We calculated the gap between filled and empty levels, maximum shift of a host atom and defect formation energy of 8 point defects in crystals that contain titanium. The method was PBEsol, and the program was the unnamed code.

| crystal | crystal structure | defect | gap between filled and empty levels (eV) | max. shift of a host atom (Å) | defect formation energy (eV) |
|---|---|---|---|---|---|
| Ti3VO8 | Cm | V interstitial, cell of 37 atoms | 0.00 | 0.39 | -0.2 |
| TiZnO3 | R-3 | O interstitial, cell of 41 atoms | 2.79 | 0.62 | 1.7 |
| TiSi3O8 | P2/m | O interstitial, cell of 49 atoms | 1.22 | 0.87 | 2.8 |
| TiSiC2 | R3m | C-on-Ti antisite, cell of 64 atoms | 0.84 | 0.36 | 3.9 |
| TiPtGe | R3m | Ti vacancy, −0.5% biaxial strain in the (111) plane, cell of 23 atoms | 0.00 | 0.04 | 4.3 |
| TiO2 | Imma | O interstitial, +3% biaxial strain in the (100) plane, cell of 31 atoms | 2.42 | 0.70 | 5.6 |
| ZrHf2TiO8 | Pm | O vacancy (next to 1 Hf and 2 Zr), cell of 23 atoms | 0.04 | 0.11 | 5.8 |
| Ti2CoNiO6 | R3 | Co-on-Ti antisite (site 1 of 2), cell of 40 atoms | 0.00 | 0.12 | 6.1 |

Of all crystals here, the O interstitial in TiSi3O8 has the largest maximum shift of a host atom. Its value is 0.87 Å. The smallest maximum shift of a host atom belongs to the Ti vacancy in TiPtGe, with 0.04 Å. In most cases, a crystal with a larger gap between filled and empty levels also has a larger maximum shift of a host atom. This is a tendency, not a law. Among the departures from this tendency is the O interstitial in TiZnO3. Its gap between filled and empty levels of 2.79 eV exceeds the 1.22 eV of the O interstitial in TiSi3O8, whereas its maximum shift of a host atom (0.62 Å) is smaller than the 0.87 Å found for the O interstitial in TiSi3O8. A further case does not fit either. For the O vacancy in ZrHf2TiO8 the gap between filled and empty levels is 0.04 eV, and for the V interstitial in Ti3VO8 it is 0.00 eV. The gap between filled and empty levels of the O vacancy in ZrHf2TiO8 is therefore larger. Its maximum shift of a host atom, however, is smaller: 0.11 Å for the O vacancy in ZrHf2TiO8 and 0.39 Å for the V interstitial in Ti3VO8. We treat the defects as neutral. Atoms are exchanged with the pure elements in the energies given.